**Calculated distance to the site's neighbours and change in volume per atom of aluminium-doped crystals**

The following table gives calculated values of distance to the site's neighbours and change in volume per atom for 8 aluminium-doped crystals. All values were obtained with EAM in LAMMPS.

| crystal | crystal structure | defect | mean distance to neighbours (Å) | change in volume (%) |
|---|---|---|---|---|
| FeCoNiPt | Pmmm | Al-doped, cell of 32 atoms | 2.6111 | 1.233 |
| FeCo | R-3m | Al-doped, cell of 32 atoms | 2.5805 | 1.326 |
| Cu | hcp | Al-doped, +1.5% biaxial strain in the (0001) plane, cell of 36 atoms | 2.5650 | -0.336 |
| Pd | fcc | Al-doped, cell of 27 atoms | 2.7644 | 0.434 |
| Fe2CoNi | Pmm2 | Al-doped, cell of 24 atoms | 2.5875 | 2.014 |
| FeNi4Pd2Pt | P4mm | Al-doped, cell of 32 atoms | 2.6343 | 0.665 |
| Ag | fcc | Al-doped, cell of 27 atoms | 2.8873 | -0.209 |
| Co | hcp | Al-doped, cell of 36 atoms | 2.4905 | -0.577 |

No clear relation between the change in volume per atom and the distance to the site's neighbours is evident in this table.